## Computed band gap and refractive index at 589 nm for crystals that contain zinc

Calculated values of band gap and refractive index at 589 nm for 6 crystals that contain zinc are collected in the table. All calculations used mBJ and were run in VASP. Geometries come from a separate, earlier relaxation with HSE06.

```
crystal	band gap (eV)	refractive index at 589 nm
Mg5ZnO6 (P-6m2)	4.6	1.571
Mg3ZnS4 (P-43m)	4.5	1.986
ZnSiN2 (Pna2_1)	4.4	2.061
Mg3ZnSe2S2 (Cmm2)	3.8	2.074
Mg3ZnSe2S2 (Pm)	3.7	2.077
Mg3ZnSe4 (P-43m)	3.5	2.160
```

At the top of the refractive index at 589 nm scale stands Mg3ZnSe4 with 2.160, at the bottom Mg5ZnO6 with 1.571. The order by band gap and the order by refractive index at 589 nm are mirror images, with no crystal out of place. Averaged over the 3 crystals that contain selenium, the refractive index at 589 nm is 2.104, against 1.873 for the rest.